### Calculated mean nearest-neighbour distance, elastic constant C11, bulk modulus and Debye temperature of crystals that contain carbon

We calculated the mean nearest-neighbour distance, elastic constant C11, bulk modulus and Debye temperature of 15 crystals that contain carbon using PET-OMAD-S as implemented in UPET, and the results are collected in the following table.

```
crystal	mean nearest-neighbour distance (Å)	C11 (GPa)	bulk modulus (GPa)	elastic Debye temperature (K)
CaCN2 (R-3m)	1.5360	98.0	71	364
TiB12C2 (R-3m)	1.6737	448.5	209	1237
YB2C2 (P4/mbm)	1.7470	519.9	185	832
SiSn2C5 (R3m)	1.7625	206.9	149	415
ZrGeC2 (P3m1)	2.0322	249.5	148	411
TaVC2 (P-6m2)	2.1156	552.4	316	573
TiMoC2 (P4/mmm)	2.1488	481.4	278	719
ZrMoCN (R3m)	2.1984	447.6	259	632
TaNbCN (P4/mmm)	2.2017	509.6	311	549
Zr2Ta2CN (P3m1)	2.2028	325.5	180	369
HfTa3CN3 (Pm-3m)	2.2080	667.1	305	479
Si7C (P-4m2)	2.2097	189.2	105	622
Hf3Nb2CN4 (R-3m)	2.2122	450.5	259	531
Zr2NbCN2 (I4mm)	2.2262	429.1	247	644
SiPb2C (P-4m2)	2.4271	104.3	62	218
```

In general, a higher bulk modulus goes along with a higher elastic constant C11 in this set. For ZrMoCN and YB2C2 the tendency does not hold. With 259 GPa, the bulk modulus of ZrMoCN is higher than the 185 GPa of YB2C2, yet its elastic constant C11, 447.6 GPa, is lower than 519.9 GPa. The elastic constant C11 ranges from 98.0 GPa for CaCN2 to 667.1 GPa for HfTa3CN3.